Using MACE and MACE-MPA-0, I worked out the density and mean nearest-neighbour distance of 9 crystals of space group I-4m2. The results are gathered in the table. The mean atomic mass in the table follows from the formula alone, not from any calculation.

<table>
<tr><th>crystal</th><th>mean atomic mass (u)</th><th>density (g/cm³)</th><th>mean nearest-neighbour distance (Å)</th></tr>
<tr><td>ZrHfTi2N4</td><td>52.68</td><td>8.0</td><td>2.19</td></tr>
<tr><td>PbSb2Te4</td><td>137.30</td><td>6.5</td><td>3.05</td></tr>
<tr><td>VRuN</td><td>55.34</td><td>8.5</td><td>1.97</td></tr>
<tr><td>MnMoB2</td><td>43.13</td><td>7.7</td><td>2.01</td></tr>
<tr><td>Cd3TeS2</td><td>88.16</td><td>5.0</td><td>2.64</td></tr>
<tr><td>Sc2GaInN4</td><td>41.31</td><td>6.0</td><td>2.18</td></tr>
<tr><td>Zn4CuO5</td><td>40.51</td><td>5.4</td><td>2.00</td></tr>
<tr><td>ZrSeO</td><td>62.06</td><td>4.9</td><td>2.32</td></tr>
<tr><td>SiO2</td><td>20.03</td><td>1.6</td><td>1.63</td></tr>
</table>

The mean nearest-neighbour distance and the mean atomic mass largely move in step: the larger the one, the higher the other, as a rule. The tendency does not hold for Sc2GaInN4 compared with VRuN. Although the mean nearest-neighbour distance of Sc2GaInN4 is larger (2.18 Å against 1.97 Å), its mean atomic mass, 41.31 u, is lower than the 55.34 u of VRuN. Of all the crystals in the table, PbSb2Te4 has the largest mean nearest-neighbour distance, 3.05 Å. The smallest mean nearest-neighbour distance, 1.63 Å, belongs to SiO2.